Computed distance to the site's neighbours and maximum gap near the Fermi level for zinc-doped crystals

Listed below are the distance to the site's neighbours and maximum gap near the Fermi level of 14 zinc-doped crystals. All values are calculated, with PBE as the method and VASP 6.6.1 as the program.

| crystal | crystal structure | defect | mean distance to neighbours (Å) | max. gap near the Fermi level (eV) |
|---|---|---|---|---|
| ScAlGa2O6 | R3 | Zn-doped, cell of 40 atoms | 2.09 | 3.41 |
| CaLiIrH6 | F-43m | Zn-doped, cell of 36 atoms | 2.49 | 2.80 |
| Al2O3 | R-3c | Zn-doped, cell of 40 atoms | 2.06 | 5.25 |
| Na2HgO2 | I4/mmm | Zn-doped, cell of 25 atoms | 2.17 | 1.07 |
| AgCl | R-3m | Zn-doped, −3% biaxial strain in the (111) plane, cell of 32 atoms | 2.52 | 0.83 |
| Ba2AgSb | Heusler | Zn-doped, cell of 32 atoms | 3.67 | 0.27 |
| Al3In3As5P | P3m1 | Zn-doped, cell of 36 atoms | 2.51 | 0.39 |
| GaAlN2 | I-42d | Zn-doped, cell of 32 atoms | 2.02 | 2.30 |
| AlGa5As5P | Pm | Zn-doped, cell of 24 atoms | 2.45 | 0.50 |
| GaInSe2 | – | Zn-doped, sheet, cell of 36 atoms | 2.48 | 0.98 |
| Al2GaN3 | P6_3mc | Zn-doped, cell of 48 atoms | 2.01 | 2.82 |
| GaP | R3m | Zn-doped, +1.6% biaxial strain in the (111) plane, cell of 32 atoms | 2.39 | 1.16 |
| GaAlAs2 | R3m | Zn-doped, cell of 28 atoms | 2.47 | 0.76 |
| Na3CuO2 | R-3c | Zn-doped, cell of 24 atoms | 1.83 | 1.06 |

The table shows a tendency for the distance to the site's neighbours to decrease as the maximum gap near the Fermi level increases, though not without exceptions. The comparison of Zn-doped ScAlGa2O6 with Zn-doped Na3CuO2 runs against this tendency. Although the maximum gap near the Fermi level of Zn-doped ScAlGa2O6 is larger, at 3.41 eV compared with 1.06 eV, its distance to the site's neighbours of 2.09 Å is larger than the 1.83 Å of Zn-doped Na3CuO2. The 4 crystals that contain oxygen have a mean distance to the site's neighbours of 2.04 Å, compared with 2.50 Å for the others. The largest distance to the site's neighbours in the table belongs to Zn-doped Ba2AgSb (3.67 Å), the smallest to Zn-doped Na3CuO2 (1.83 Å).